Here are 8 films with (110) faces. We calculated their mean nearest-neighbour distance and surface energy with CHGNet 0.3.0+D3(BJ), using the chgnet package.

| crystal | crystal structure | film | mean nearest-neighbour distance (Å) | surface energy (J/m²) |
|---|---|---|---|---|
| Sc2Si2O7(110) | C2/m | 15.1 Å | 1.7139 | 0.93 |
| TaBiO4(110) | I4_1/amd | 5.3 Å | 1.9279 | 0.72 |
| BeSe(110) | zinc blende | 7.2 Å | 2.1345 | 0.72 |
| GaP(110) | zinc blende | 7.7 Å | 2.3308 | 0.67 |
| MgSiAs2(110) | I-42d | 12.6 Å | 2.3890 | 0.67 |
| AlSb(110) | zinc blende | 10.9 Å | 2.6268 | 0.54 |
| ZnSe(110) | zinc blende | 11.9 Å | 2.4280 | 0.51 |
| LiAgTe(110) | half-Heusler | 9.2 Å | 2.7647 | 0.42 |

Which crystal has the highest surface energy? That's Sc2Si2O7(110), at 0.93 J/m². The lowest belongs to LiAgTe(110), at 0.42 J/m². Put the surface energy next to the mean nearest-neighbour distance. Mostly, when one goes up, the other goes down. But look at AlSb(110) and ZnSe(110). AlSb(110) has the higher surface energy, 0.54 J/m² against 0.51 J/m². Yet its mean nearest-neighbour distance is larger: 2.6268 Å against 2.4280 Å.